## Computed densities of states near the Fermi level for crystals that contain boron

We calculated the densities of states near the Fermi level of 6 crystals that contain boron with RPBE, using VASP, and collect the results here. We took the structures as relaxed with PBE and did not relax them again. Note that the mean atomic mass comes from the formula alone, not from the calculations.

| crystal | structure | mean atomic mass (u) | DOS within 0.2 eV of the Fermi level (states/eV per atom) |
|---|---|---|---|
| LiBC5 | Amm2 | 11.11 | 0.022 |
| YSc3BN5 | R3m | 30.46 | 0.013 |
| CrWB8 | C2/m | 32.23 | 0.115 |
| LaNiBN | P4/nmm | 55.60 | 0.455 |
| ZrNbSiB | R3m | 55.76 | 0.372 |
| ReB2 | P6_3/mmc | 69.28 | 0.214 |

There is a tendency for the density of states near the Fermi level and the mean atomic mass to rise together, so a higher density of states near the Fermi level usually comes with a higher mean atomic mass. The trend does not hold for LaNiBN and ReB2. With 0.455 states/eV per atom against 0.214 states/eV per atom, LaNiBN has the higher density of states near the Fermi level, and still its mean atomic mass, at 55.60 u, is lower than that of ReB2, at 69.28 u. Of all the crystals listed, LaNiBN has the highest density of states near the Fermi level (0.455 states/eV per atom) and YSc3BN5 the lowest (0.013 states/eV per atom).